The values in the following table are the net spin moment per atom and density of states near the Fermi level of 15 films that contain nickel. I obtained them from PBE calculations carried out in SIESTA. Before these calculations I relaxed the crystal structures with a different method, PBEsol.

```
crystal        crystal structure                    film  net moment per atom (μB)  DOS within 0.2 eV of the Fermi level (states/eV per atom)
FeNi3B4(010)                Amm2                   5.7 Å                       0.1                                                        0.5
ZnFeNi2(110)                Pmmm                   4.1 Å                       1.0                                                        0.5
Mn2ZnNi(110)              P4/mmm                   8.2 Å                       2.0                                                        0.6
NiCu3(11-20)                R-3m                   5.0 Å                       0.1                                                        0.7
TlFeNiS2(100)              I-4m2                   3.7 Å                       0.5                                                        0.8
Fe2Ni(10-11)           CdI2 type                   4.0 Å                       2.1                                                        1.0
MnCoNiPd(110)                  –  8 Å, Co at the surface                       1.6                                                        1.0
CoNiCu(110)                 I4mm                   7.0 Å                       0.8                                                        1.1
Fe2NiPt(110)                Pmmm                   4.2 Å                       1.8                                                        1.1
FeCo2Ni2(100)               C2/m                   3.5 Å                       1.6                                                        1.3
NiAg(110)              CsCl type                  12.7 Å                       0.2                                                        1.4
NiPd(11-20)                 R-3m                   8.0 Å                       0.6                                                        1.6
Ni3AuPd(100)                   –  7 Å, Au at the surface                       0.5                                                        1.6
Ni5Pd(100)                     –  8 Å, Ni at the surface                       0.6                                                        1.7
Ni2Pt(10-11)               P-3m1                   4.3 Å                       0.6                                                        1.7
```

Knowing the density of states near the Fermi level of a crystal in this table tells little about its net spin moment per atom.